Computed values: surface energy and work function of films that contain zinc

In this example, GPAW 26.7.0 and PBEsol were used to calculate the surface energy and work function for 16 films that contain zinc, and the results are collected in the table below.

| crystal | crystal structure | film | surface energy (J/m²) | work function (eV) |
|---|---|---|---|---|
| CaZnAg(001) | C2/m | 15.9 Å | 0.7 | 2.972 |
| Ca2ZnN2(100) | I4/mmm | 8.9 Å | 1.4 | 3.340 |
| Ca2MgZnPd(100) | Imm2 | 6.5 Å | 0.9 | 3.356 |
| SrZnCuGe2(100) | I-4m2 | 8.5 Å | 1.0 | 3.791 |
| LuZnInNi(110) | F-43m | 6.9 Å | 1.2 | 3.988 |
| Zn2Al3(010) | Immm | 14.2 Å | 1.0 | 4.057 |
| NbZn2Fe(110) | P4/mmm | 3.9 Å | 1.8 | 4.221 |
| ZnCo(11-20) | WC type | 6.4 Å | 1.8 | 4.247 |
| Hf2ZnRe(110) | Heusler | 9.2 Å | 2.1 | 4.361 |
| ZnNiAs2Te2(100) | Pmn2_1 | 8.7 Å | 0.2 | 4.534 |
| Zn2PdPt(010) | Cmcm | 8.1 Å | 1.7 | 4.669 |
| ZnSnN2(11-20) | P-6m2 | 5.4 Å | 1.1 | 4.691 |
| ZnGaNi2(110) | P4/mmm | 10.1 Å | 1.5 | 4.850 |
| ZnCoTe2(11-20) | R3m | 6.2 Å | 0.4 | 4.909 |
| ZnO(110) | rock salt | 10.6 Å | 1.7 | 5.130 |
| ZnCuSe2(11-20) | R3m | 3.9 Å | 0.4 | 5.763 |

A quick scan shows that the work function ranges from 2.972 eV for CaZnAg(001) up to 5.763 eV for ZnCuSe2(11-20). It is worth checking whether surface energy and work function are related. For these crystals, no clear link can be seen. Splitting the table into two groups helps. Those that contain calcium, 3 crystals in all, average 3.223 eV in work function, compared with 4.555 eV for the rest.